**Calculated elastic constant C44 and shear modulus for crystals that contain lead**

Each of the 10 crystals that contain lead in this table has its elastic constant C44 and shear modulus given, calculated with LDA in SIESTA.

```
crystal     structure  C44 (GPa)  shear modulus (GPa)
SnPb2TeSe2     I4/mmm       15.4                 30.1
LiPb        CsCl type       18.5                 15.6
SnPbO2           P4mm       24.4                 22.7
PtPb2           P-3m1       25.2                 15.2
Si6SnPb           R3m       36.7                 40.7
SrPbSe2          R-3m       46.5                 29.7
AlPbS2F        P4/mmm       57.4                 64.3
SiPbC2            R3m       82.8                 99.5
ZrPbN2           R-3m       91.1                107.2
SnPbC2          P-4m2       98.0                 73.1
```

The elastic constant C44 ranges from 15.4 GPa for SnPb2TeSe2 up to 98.0 GPa for SnPbC2. Crystals with a higher elastic constant C44 mostly have a higher shear modulus too. PtPb2 and SnPb2TeSe2 go against this. PtPb2 has the higher elastic constant C44, 25.2 GPa to 15.4 GPa, while its shear modulus of 15.2 GPa is lower than the 30.1 GPa of SnPb2TeSe2.